Progress table: volume per atom and density of crystals that contain vanadium

Below are the volume per atom and density for 13 crystals that contain vanadium. I obtained every value from PBE calculations run in SIESTA.

\begin{tabular}{lrr}
\hline
crystal & volume per atom (Å³) & density (g/cm³) \\
\hline
NbVO4 (I-4m2) & 12.4 & 4.6 \\
Ti3VSi4 (Pmmm) & 14.3 & 4.4 \\
TiV2WO10 (Pmn2\_1) & 15.8 & 3.7 \\
TiV2W3N6 (Imm2) & 9.7 & 11.2 \\
HfVSiGe (Pmm2) & 16.4 & 8.3 \\
V4Ag5 (I4/mmm) & 16.2 & 8.5 \\
VCo4Si10 (I4/mmm) & 13.6 & 4.6 \\
TiVW2 (P2/m) & 15.6 & 12.4 \\
V6CdGe (Pm-3) & 14.4 & 7.1 \\
VGaO4 (Cmmm) & 10.3 & 5.0 \\
VH2 (fluorite) & 6.2 & 4.7 \\
VMo2N3 (P6\_3/mmc) & 9.7 & 8.1 \\
VN (WC type) & 8.7 & 6.2 \\
\hline
\end{tabular}

HfVSiGe comes out with the largest volume per atom in the table, 16.4 Å³, while the smallest volume per atom, 6.2 Å³, belongs to VH2. I looked for a trend between density and volume per atom but found none that is clear in these data. For the densities I use the relation density = 1.6605 × (mean atomic mass in u) / (volume per atom in Å³), which gives g/cm³. I split the table: the mean volume per atom is 9.4 Å³ for the 3 crystals that contain nitrogen and 13.5 Å³ for the remaining ones. Whether all of these crystals can actually be made is not shown by calculations like these, and some of them exist only on paper.